We calculated the minimum direct gap, ionisation energy and electron affinity of 13 films that contain indium with PBE+D3(BJ) in VASP. The results are collected in the table. All calculations start from structures relaxed with PBEsol.

```
crystal,crystal structure,film,minimum direct gap (eV),ionisation energy (eV),electron affinity (eV)
AlGaInAs3(11-20),P3m1,4.1 Å,1.826,5.286,3.620
AlInAsP(11-20),P3m1,8.2 Å,1.802,5.450,3.785
InGaZnO4(11-20),R3m,8.3 Å,1.579,6.040,4.605
Ga2InSb2As(11-20),P3m1,4.3 Å,1.391,4.870,3.747
Ga3InP4(010),Cm,9.8 Å,1.359,5.260,4.265
Ga2In3As2P3(11-20),R3m,8.2 Å,1.270,5.097,3.898
Ga2InN3(100),Cmc2_1,14.9 Å,1.206,6.038,4.841
AlIn2As3(100),Imm2,8.4 Å,1.190,5.045,3.890
InTe(010),C2/m,4.5 Å,0.985,5.090,4.300
Ga2In3SbAs4(100),Imm2,4.2 Å,0.972,4.876,3.904
InAs(110),–,"9 Å, As at the surface",0.875,4.879,4.004
In2SbAs(110),–,"9 Å, Sb at the surface",0.654,4.421,3.768
In5Sb2As3(110),–,"11 Å, Sb at the surface",0.446,4.434,3.987
```

Crystals with a larger minimum direct gap mostly have a higher ionisation energy as well. Ga2InSb2As(11-20) and InTe(010) run against this tendency. The minimum direct gap is 1.391 eV for Ga2InSb2As(11-20) and 0.985 eV for InTe(010), but the ionisation energy of Ga2InSb2As(11-20), 4.870 eV, is lower than that of InTe(010), 5.090 eV. Of the crystals listed, AlGaInAs3(11-20) has the largest minimum direct gap (1.826 eV) and In5Sb2As3(110) the smallest (0.446 eV).